This table holds calculated c-axis phonon-limited resistivity at 300 K and elastic constant C11 for 8 crystals of space group P4/mmm. The calculations used PBEsol and were run in the unnamed plane-wave code.

| crystal | c-axis phonon-limited resistivity at 300 K (μΩ cm) | C11 (GPa) |
|---|---|---|
| AlIr2W | 4.6 | 593.97 |
| AlRh2W | 5.9 | 508.55 |
| AlCo2W | 7.1 | 463.43 |
| Al4Ni5Cu | 9.0 | 196.37 |
| TaCuIr2 | 13.4 | 416.99 |
| Ta2RuW | 13.7 | 432.85 |
| CoAuSn4 | 16.9 | 125.01 |
| TiAl6W | 53.1 | 222.26 |

TiAl6W and AlIr2W mark the two ends of the c-axis phonon-limited resistivity at 300 K range. The value is 53.1 μΩ cm for TiAl6W and 4.6 μΩ cm for AlIr2W. A higher elastic constant C11 tends to go with a lower c-axis phonon-limited resistivity at 300 K. This is a tendency, not a strict rule. Ta2RuW and Al4Ni5Cu go against this tendency. Ta2RuW has the higher elastic constant C11 of the two (432.85 GPa against 196.37 GPa). Yet its c-axis phonon-limited resistivity at 300 K is higher: 13.7 μΩ cm against 9.0 μΩ cm.